Listed below are the densities of states near the Fermi level of 7 crystals of space group P-6m2, as calculated with PBE in FLEUR. The crystal structures had been relaxed with PBEsol before these calculations. Unlike the other columns, the mean atomic mass is simply worked out from the formula.

\begin{tabular}{lrr}
\hline
crystal & DOS within 0.2 eV of the Fermi level (states/eV per atom) & mean atomic mass (u) \\
\hline
Mg2MoN2F & 0.3 & 32 \\
TiNbCN & 0.5 & 42 \\
NbVCN & 0.5 & 42 \\
SrMgGe & 0.5 & 62 \\
CoNi2Ru & 1.4 & 69 \\
W4MoN5 & 0.6 & 90 \\
BaLu2Zr & 1.2 & 145 \\
\hline
\end{tabular}

- Crystals with a higher mean atomic mass mostly have a higher density of states near the Fermi level as well.
- W4MoN5 and CoNi2Ru go against this tendency. With a mean atomic mass of 90 u, W4MoN5 is above CoNi2Ru (69 u), while the density of states near the Fermi level of W4MoN5, 0.6 states/eV per atom, is lower than that of CoNi2Ru, 1.4 states/eV per atom.
- Among the entries, 4 crystals contain nitrogen. Their density of states near the Fermi level averages 0.5 states/eV per atom, and that of the other crystals 1.0 states/eV per atom.